## Data brief on films with (110) faces: ionisation energy, band gap and electron affinity

I ran HSE06@PBE calculations in GPAW on 17 films with (110) faces, and the table below collects their ionisation energy, band gap and electron affinity. The crystal structures were relaxed beforehand with r2SCAN.

```
crystal       crystal structure             film  ionisation energy (eV)  band gap (eV)  electron affinity (eV)
Cs2SiF6(110)              Fm-3m           12.5 Å                    9.53           8.47                    1.06
LiCl(110)             rock salt           14.3 Å                    7.71           6.40                    1.31
Li2SiO3(110)             Cmc2_1           13.7 Å                    8.15           6.22                    1.93
BaWO4(110)             I4_1/amd           11.3 Å                    8.23           6.02                    2.21
SrCl2(110)             fluorite            7.3 Å                    6.95           5.59                    1.37
HfO2(110)              I4_1/amd            7.0 Å                    7.14           5.09                    2.05
Rb2ICl(110)              P4/mmm            8.8 Å                    5.90           4.45                    1.45
Li2S(110)          antifluorite           22.1 Å                    6.13           4.42                    1.71
HfSnO4(110)              I4_1md            9.6 Å                    9.07           4.08                    4.99
Li2Se(110)         antifluorite           17.0 Å                    5.81           3.94                    1.87
ZnS(110)            zinc blende            9.5 Å                    6.84           3.55                    3.29
LiInO2(110)            I4_1/amd            9.2 Å                    6.61           3.05                    3.56
SiGe(110)           zinc blende  3.9 Å, H-capped                    5.36           2.86                    2.50
ZnO(110)               P4_2/mnm           13.7 Å                    7.37           2.71                    4.66
GaAs(110)           zinc blende            4.0 Å                    5.62           2.25                    3.37
GaP(110)            zinc blende           11.5 Å                    5.75           1.80                    3.95
Cs2Te3(110)              Cmc2_1           13.7 Å                    4.43           1.46                    2.97
```

For electron affinity, the range runs from 1.06 eV for Cs2SiF6(110) up to 4.99 eV for HfSnO4(110). I see a tendency for a larger electron affinity to go with a smaller band gap. It is not without exceptions. I note an exception in HfSnO4(110) and Cs2Te3(110). The electron affinity is 4.99 eV for HfSnO4(110) and 2.97 eV for Cs2Te3(110), and the band gap is 4.08 eV and 1.46 eV, so the band gap of HfSnO4(110) is larger. Mean electron affinity: 1.38 eV for the 3 crystals that contain chlorine, 2.87 eV for all others.